The following table contains the band gaps of 11 crystals that contain selenium. None of the values are measured. They were obtained from calculations with MS2 in GPAW 26.7.0. The atomic positions and cell shapes were optimized in advance with another method, PBEsol. The mean atomic mass needs no calculation, since it is determined by the formula of each crystal.

```
crystal,structure,mean atomic mass (u),band gap (eV)
Mg3SeS2,P31m,36.00,3.844
MgSe,wurtzite,51.64,3.391
NaLaSe2,R-3m,79.96,2.385
Li3TaTe2Se2,Cmm2,76.86,2.165
RbAu3Se2,P-3m1,139.05,1.157
Al2CdTe2Se2,Ama2,82.79,1.070
NaLiSe2,P-6m2,46.97,0.883
MgZnHg2Se4,Pmm2,100.84,0.498
Sc2GeTe2Se2,C2,82.24,0.389
NaPTeSe,P3m1,65.13,0.153
CuSe,P6_3/mmc,71.26,0.000
```

The mean atomic mass does not follow the band gap in any evident way here. In this set, Mg3SeS2 stands at the top in band gap, with 3.844 eV, and CuSe at the bottom, with 0.000 eV.